## The elastic constant C11 and elastic constant C13 of crystals of space group I4/mmm

Below are calculated values for 13 crystals of space group I4/mmm. The table gives the elastic constant C11 and elastic constant C13, computed with PET-MAD-S 1.6 in UPET 0.3.1.

| crystal | C11 (GPa) | C13 (GPa) |
|---|---|---|
| Y2InN3 | 305 | 95.48 |
| KNaGa3 | 81 | 14.50 |
| Sc2GaN3 | 407 | 133.50 |
| Cu3Br4F2 | 55 | 19.88 |
| Cd3Br4F2 | 45 | 11.78 |
| Sr2ZnP2 | 80 | 8.34 |
| K2AgF4 | 71 | 35.96 |
| V2Ga | 186 | 119.60 |
| Nb7Mo | 141 | 91.72 |
| Mg4PbS5 | 125 | 39.59 |
| TiTa2N3 | 414 | 116.08 |
| Hg5Te4S | 78 | 37.78 |
| CaCu2 | 77 | 35.23 |

In general, a higher elastic constant C11 goes with a higher elastic constant C13. KNaGa3 and K2AgF4 go against this. KNaGa3 has a higher elastic constant C11 (81 GPa against 71 GPa), yet its elastic constant C13 is lower (14.50 GPa against 35.96 GPa). The 3 crystals that contain nitrogen have a mean elastic constant C11 of 375 GPa. The others have a mean of 94 GPa. The highest elastic constant C11 belongs to TiTa2N3, at 414 GPa. The lowest belongs to Cd3Br4F2, at 45 GPa.